### Data set: gap between filled and empty levels and substitution energy of tungsten-doped crystals

This table lists the gap between filled and empty levels and substitution energy of 9 tungsten-doped crystals. We calculate all values with r2SCAN+D3(BJ)-ATM in the unnamed plane-wave code.

```
crystal    crystal structure                     defect  gap between filled and empty levels (eV)  substitution energy (eV)
TaAs                  I4_1md  W-doped, cell of 36 atoms                                      0.00                     1.473
SrTiO3                I4/mcm  W-doped, cell of 40 atoms                                      0.00                     3.859
NbPS4                    I-4  W-doped, cell of 48 atoms                                      0.00                     1.898
KNbO3                   Amm2  W-doped, cell of 30 atoms                                      0.00                     2.200
CaF2                fluorite  W-doped, cell of 24 atoms                                      0.71                    11.017
LaAlO3                  R-3c  W-doped, cell of 40 atoms                                      1.45                     6.112
HfO2                P4_2/nmc  W-doped, cell of 48 atoms                                      2.01                     6.305
Sr2ZnMoO6               I4/m  W-doped, cell of 40 atoms                                      2.59                    −1.178
CaMoO4                I4_1/a  W-doped, cell of 48 atoms                                      3.83                    −0.742
```

We see no clear link between the gap between filled and empty levels and the substitution energy across this table. The 6 crystals that contain oxygen have a mean gap between filled and empty levels of 1.65 eV. The others average 0.24 eV.

Neutral defects only: the energies count atoms as exchanged with the pure elements.